Below are the distance to the site's neighbours and change in volume per atom of 10 point defects in crystals that contain selenium. We calculated them with PBEsol, using SIESTA.

```
crystal     crystal structure                                            defect  mean distance to neighbours (Å)  change in volume (%)
Zn6SeS5                  P3m1                        As-doped, cell of 36 atoms                             2.40                   0.8
Zn2SeS                  P-4m2   25% Al, +0.5% biaxial strain in the (001) plane                             2.41                   2.6
Zn2GaCuSe4                R3m  12.5% Al, +1% biaxial strain in the (0001) plane                             2.45                   1.5
ZnHgSeS                   R3m    25% Au, +3% biaxial strain in the (0001) plane                             2.57                  -1.2
Cu3PSe4                Pmn2_1                        Sn-doped, cell of 32 atoms                             2.58                   2.3
Zn3SeS2                   R3m                                            25% Cl                             2.63                   5.4
Zn4Te2SeS                P3m1                        Cd-doped, cell of 32 atoms                             2.65                   1.3
PdTeSe                   P3m1                                           16.7% I                             2.73                   0.9
BaTeSe                     Cc                                            25% Cl                             2.81                  -3.1
Cd2SeS                   R-3m                                            25% Br                             2.91                   1.7
```

Zn3SeS2 with 25% Cl has the largest change in volume per atom in the table, at 5.4 %. BaTeSe with 25% Cl has the smallest change in volume per atom, at -3.1 %. The distance to the site's neighbours says little about the change in volume per atom here. The two do not follow each other in any clear way. With 2.63 Å and 2.65 Å, Zn3SeS2 with 25% Cl and Cd-doped Zn4Te2SeS are nearly level in distance to the site's neighbours. In change in volume per atom they differ clearly: 5.4 % against 1.3 %.